Calculated ionisation energy and band gap of films that contain calcium

GPAW 26.7.0 calculations with PBE0@PBE gave the ionisation energy and band gap of the 11 films that contain calcium tabulated below. Structures had been relaxed with PBEsol before these calculations.

```
crystal         crystal structure                    film  ionisation energy (eV)  band gap (eV)
Ca4SiGe(101)               P4/mmm                  12.3 Å                    3.44          1.849
Ca2ZrSnS6(010)             P2_1/c                  14.0 Å                    7.05          2.469
CaPbTe2(11-20)               R-3m                   4.5 Å                    5.79          3.513
CaH2(010)                    Pnma                   5.3 Å                    5.30          4.734
SrCaO4(100)                  I422                   4.9 Å                    5.75          5.003
BaCaH2Cl2(100)                  –  9 Å, Ca at the surface                    7.07          5.910
CaSO4(110)                  F-43m                   9.0 Å                    8.38          6.550
CaZnF4(010)                  Cmmm                   3.5 Å                    8.91          6.701
Ca2PbF6(10-10)              P-3m1                   6.8 Å                    8.29          6.797
BaCaF4(11-20)                R-3m                   6.2 Å                    8.44          7.945
CaF2(001)                    Pnma                   3.5 Å                   11.28         10.296
```

The band gap mostly follows the ionisation energy, being larger in crystals whose ionisation energy is higher. The tendency fails for Ca2ZrSnS6(010) compared with CaH2(010): ionisation energy 7.05 eV against 5.30 eV, yet band gap 2.469 eV against 4.734 eV, so its band gap is smaller despite its higher ionisation energy. CaF2(001) has the highest ionisation energy in the table (11.28 eV), Ca4SiGe(101) the lowest ionisation energy (3.44 eV).